The table below lists elastic constant C11, longitudinal speed of sound and bulk modulus for 17 elemental crystals, calculated with r2SCAN in GPAW.

| crystal | structure | C11 (GPa) | longitudinal speed of sound (km/s) | bulk modulus (GPa) |
|---|---|---|---|---|
| W | bcc | 543.08 | 5.239 | 312 |
| Pb | hcp | 62.28 | 2.218 | 43 |
| Zr | P6/mmm | 171.08 | 5.021 | 98 |
| Ir | fcc | 619.13 | 5.497 | 365 |
| Te | P3_121 | 22.08 | 2.366 | 17 |
| Si | P6_3/mmc | 197.32 | 8.985 | 96 |
| Cu | hcp | 237.25 | 5.045 | 161 |
| Ba | bcc | 12.89 | 2.189 | 9 |
| Ti | bcc | 139.66 | 5.165 | 102 |
| Sn | diamond | 67.67 | 3.723 | 44 |
| As | Pm-3m | 193.34 | 4.946 | 90 |
| Tl | bcc | 36.83 | 1.875 | 33 |
| Ti | P6/mmm | 213.87 | 6.792 | 121 |
| Tl | hcp | 33.81 | 1.839 | 32 |
| Ru | fcc | 505.08 | 6.944 | 328 |
| Al | P6_3/mmc | 152.55 | 7.137 | 92 |
| Te | P3_221 | 20.22 | 2.309 | 16 |

Longitudinal speed of sound is highest for Si (8.985 km/s) and lowest for Tl (hcp) (1.839 km/s). Crystals with a higher longitudinal speed of sound mostly have a higher elastic constant C11 as well. Al and Cu run against this tendency. Al has the higher longitudinal speed of sound, 7.137 km/s against 5.045 km/s, yet its elastic constant C11 is lower: 152.55 GPa against 237.25 GPa. A similar longitudinal speed of sound does not mean a similar elastic constant C11: W and Ti (bcc) have 5.239 km/s and 5.165 km/s, but 543.08 GPa and 139.66 GPa.